### Mean nearest-neighbour distance and formation energy of crystals that contain sulfur

The table below holds 14 crystals that contain sulfur. Its columns give the mean nearest-neighbour distance and formation energy. The values come from calculations with PET-OMat-S in UPET. Note the difference in origin: the mean atomic mass is set by the formula, while the other values are calculated.

```
crystal,mean nearest-neighbour distance (Å),mean atomic mass (u),formation energy (eV/atom)
Pb6TeSe3S2 (P2),2.9881,139,-0.52
Pb4TeSeS2 (P3m1),2.8874,137,-0.41
Pt3S4 (Fd-3m),2.3745,102,-0.29
GeSnTeS (P4/mmm),2.9428,88,-0.10
MgPbSeS (P3m1),2.6042,86,-0.81
MgZnCd6Se5S3 (Cm),2.5533,78,-0.72
Ga4CdAs4S (R3m),2.4717,72,-0.39
ScAlCdTe2S2 (C2),2.4565,72,-0.89
SnS2 (I-42d),2.4316,61,-0.33
Zn5Se2S3 (C2),2.3849,58,-0.77
Y2MgGeS6 (P-6m2),2.5442,47,-1.24
ScNi6C2S2 (Pm),1.9834,44,-0.19
ZnCdC2S6 (R-3),1.8994,39,0.04
LiBeAgS2 (I-4m2),2.3974,38,-0.56
```

The mean nearest-neighbour distance is largest for Pb6TeSe3S2 (2.9881 Å). It is smallest for ZnCdC2S6 (1.8994 Å). A higher mean atomic mass usually means a larger mean nearest-neighbour distance in this table. The link is a tendency, not an exact one. An exception appears with Pt3S4 and Y2MgGeS6. Of the two, Pt3S4 has the higher mean atomic mass: 102 u versus 47 u. Its mean nearest-neighbour distance, however, is smaller: 2.3745 Å versus 2.5442 Å.